The following table gives formation energy, volume per atom and density for 11 crystals of space group Pm-3m. The values were obtained from r2SCAN calculations performed with the unnamed code. The mean atomic mass is not a calculated result but follows directly from the chemical formula.

```
crystal   formation energy (eV/atom)  volume per atom (Å³)  mean atomic mass (u)  density (g/cm³)
In8Ag3Au                      -0.117                  23.9                   120             8.32
Lu3PbS4                       -1.586                  21.1                   108             8.46
Cd3PbS4                       -0.669                  21.9                    84             6.38
Sr3GeO                        -1.584                  25.7                    70             4.55
GaIn3P4                       -0.053                  19.9                    67             5.62
YIn3N4                        -0.407                  13.2                    61             7.69
Zr4AsN3                       -1.268                  14.3                    60             6.98
Sc4Se3S                       -1.885                  19.7                    56             4.73
Ce3ZrO8                       -3.676                  12.8                    53             6.93
Zr3NbN4                       -1.725                  11.7                    53             7.49
Ca3VO4                        -2.901                  12.7                    29             3.83
```

The volume per atom ranges from 11.7 Å³ for Zr3NbN4 to 25.7 Å³ for Sr3GeO. In general, the mean atomic mass is higher where the volume per atom is larger, although the trend is not strict. The tendency does not hold for Sr3GeO compared with Lu3PbS4. Although the volume per atom of Sr3GeO is larger, 25.7 Å³ as opposed to 21.1 Å³, its mean atomic mass of 70 u is lower than the 108 u of Lu3PbS4. The comparison of Sc4Se3S with YIn3N4 yields a further exception. Of the two, Sc4Se3S has the larger volume per atom, 19.7 Å³ as opposed to 13.2 Å³. Its mean atomic mass, however, is lower: 56 u for Sc4Se3S against 61 u for YIn3N4. Separating the table into the 3 crystals that contain zirconium and the rest gives mean values of volume per atom of 12.9 Å³ and 19.8 Å³, respectively.